Density, band gap, formation energy and lattice parameter a for a set of crystals of space group I-4m2

The calculations used MS2 in GPAW and cover 8 crystals of space group I-4m2. For each, the table gives the density, band gap, formation energy and lattice parameter a.

| crystal | density (g/cm³) | band gap (eV) | formation energy (eV/atom) | a (Å) |
|---|---|---|---|---|
| Cd2PbSe3 | 5.82 | 1.16 | −0.44 | 4.43 |
| In3SbAs2 | 5.64 | 0.00 | −0.17 | 4.42 |
| In2AgAsSe2 | 5.65 | 0.00 | −0.31 | 4.26 |
| ZnCd2Se3 | 5.53 | 1.06 | −0.59 | 4.19 |
| Al3SbAs2 | 3.91 | 1.50 | −0.45 | 4.13 |
| Ga3SbAs2 | 5.37 | 0.42 | −0.24 | 4.13 |
| Al2GaP3 | 2.91 | 1.97 | −0.65 | 3.88 |
| GaB2P3 | 3.57 | 0.93 | −0.28 | 3.38 |

Crystals with a higher density tend to have a larger lattice parameter a as well. In2AgAsSe2 and In3SbAs2 run against this tendency. In2AgAsSe2 has the higher density of the two (5.65 g/cm³ against 5.64 g/cm³), yet its lattice parameter a is smaller (4.26 Å against 4.42 Å). Cd2PbSe3 shows the largest lattice parameter a, 4.43 Å. At the other end, GaB2P3 has the smallest lattice parameter a, 3.38 Å.